Computed mean nearest-neighbour distance, density and band gap of crystals that contain aluminium

For 18 crystals that contain aluminium we computed the mean nearest-neighbour distance, density and band gap at the rSCAN level in VASP. The results are given in the following table. Unlike the other columns, the mean atomic mass is simply worked out from the formula.

| crystal | mean nearest-neighbour distance (Å) | density (g/cm³) | mean atomic mass (u) | band gap (eV) |
|---|---|---|---|---|
| Al2O3 (Cmc2_1) | 1.72 | 2.591 | 20.4 | 5.0 |
| Li2AlFeO4 (Pmn2_1) | 1.83 | 3.208 | 20.1 | 2.5 |
| Al4AsP3 (Pm-3m) | 2.55 | 3.471 | 34.5 | 0.0 |
| AlAs (wurtzite) | 2.46 | 3.702 | 51.0 | 2.1 |
| Al2SbAs (P-4m2) | 2.54 | 3.992 | 62.7 | 1.0 |
| Al3Sb2As (I-4m2) | 2.58 | 4.064 | 66.6 | 1.3 |
| Al4SbAsN2 (P-42m) | 2.10 | 4.172 | 41.6 | 0.0 |
| AlSb (wurtzite) | 2.67 | 4.181 | 74.4 | 1.4 |
| NbAl3 (I4/mmm) | 2.71 | 4.591 | 43.5 | 0.0 |
| GaAlN2 (Pmc2_1) | 1.90 | 4.764 | 31.2 | 3.6 |
| AlGaIn3As3P2 (Cm) | 2.47 | 4.849 | 72.8 | 0.8 |
| AlGaInSb3 (P3m1) | 2.70 | 5.121 | 96.1 | 0.2 |
| Mg2AlTl (F-43m) | 3.08 | 5.191 | 70.0 | 0.0 |
| Al2Ru (Fddd) | 2.57 | 6.245 | 51.7 | 0.2 |
| AlIn3 (Cu3Au type) | 3.24 | 6.394 | 92.9 | 0.0 |
| AlNiCuMo (Pmmm) | 2.61 | 7.861 | 61.3 | 0.0 |
| AlAu (Cmmm) | 2.64 | 11.018 | 112.0 | 0.0 |
| Ta6AlSb (Pm-3) | 2.67 | 14.292 | 154.3 | 0.0 |

The mean atomic mass and the density mostly move together here. A crystal with a higher mean atomic mass usually also has a higher density. The trend does not hold for AlSb and Al2Ru. The mean atomic mass is 74.4 u for AlSb and 51.7 u for Al2Ru, while the density is 4.181 g/cm³ for AlSb, which is lower than the 6.245 g/cm³ of Al2Ru.

Although the atoms in AlSb are heavier than those in Al2Ru, AlSb is less dense, because each atom occupies more volume: 29.5 Å³ compared with 13.7 Å³. The same happens with Al2SbAs and GaAlN2. The mean atomic mass of Al2SbAs, at 62.7 u, is higher than the 31.2 u of GaAlN2, but the density of Al2SbAs is lower, at 3.992 g/cm³ against 4.764 g/cm³. Al2SbAs has the heavier atoms but still the lower density, since they are spread over 26.1 Å³ per atom, compared with 10.9 Å³ in GaAlN2. For the density, the range runs from 2.591 g/cm³ for Al2O3 up to 14.292 g/cm³ for Ta6AlSb.